Computed density and volume per atom in crystals that contain aluminium

Below are 18 crystals that contain aluminium. Their density and volume per atom come from PW91 calculations run in VASP 6.6.1. Unlike the other columns, the mean atomic mass comes from the formula, not from the calculations.

| crystal | structure | density (g/cm³) | mean atomic mass (u) | volume per atom (Å³) |
|---|---|---|---|---|
| Al3InO6 | R3 | 4.99 | 29.18 | 9.71 |
| AlN | P6_3/mmc | 3.42 | 20.49 | 9.94 |
| Al2GaInO6 | R3 | 5.56 | 33.45 | 9.99 |
| Al2InBN4 | P-42m | 4.68 | 29.45 | 10.45 |
| Al2GaInN4 | P-42m | 5.04 | 36.82 | 12.13 |
| ScAl2InN4 | P-42m | 4.38 | 33.72 | 12.80 |
| Al3Ni2 | P-3m1 | 4.74 | 39.67 | 13.89 |
| LiAl | Fd-3m | 1.75 | 16.96 | 16.13 |
| Al4CuRu | P4/nmm | 4.54 | 45.42 | 16.62 |
| Al2Rh | P4/mmm | 5.10 | 52.29 | 17.02 |
| AlGa2P2N | Imm2 | 3.92 | 40.40 | 17.12 |
| Al2Ir | P4/mmm | 7.87 | 82.06 | 17.31 |
| Al2AsP | P-4m2 | 3.00 | 39.96 | 22.13 |
| GaAl3As4 | P-43m | 3.97 | 56.29 | 23.57 |
| Ga3AlAs4 | P-43m | 4.70 | 66.98 | 23.67 |
| AlGaIn2Se6 | P-6m2 | 5.22 | 80.02 | 25.44 |
| KAlGe | P4/nmm | 2.92 | 46.24 | 26.27 |
| AlInSbAs | Pmm2 | 4.74 | 84.62 | 29.61 |

Of the crystals in the table, AlInSbAs has the largest volume per atom, 29.61 Å³, and Al3InO6 the smallest, 9.71 Å³. Crystals with a higher mean atomic mass mostly have a larger volume per atom as well, though not in every case. This does not hold for Al2Ir against KAlGe. With 82.06 u its mean atomic mass is higher than the 46.24 u of KAlGe, but its volume per atom is smaller: 17.31 Å³ compared with 26.27 Å³. Al2GaInO6 and LiAl also go against the trend. Al2GaInO6 has the higher mean atomic mass (33.45 u against 16.96 u), yet its volume per atom is smaller (9.99 Å³ against 16.13 Å³).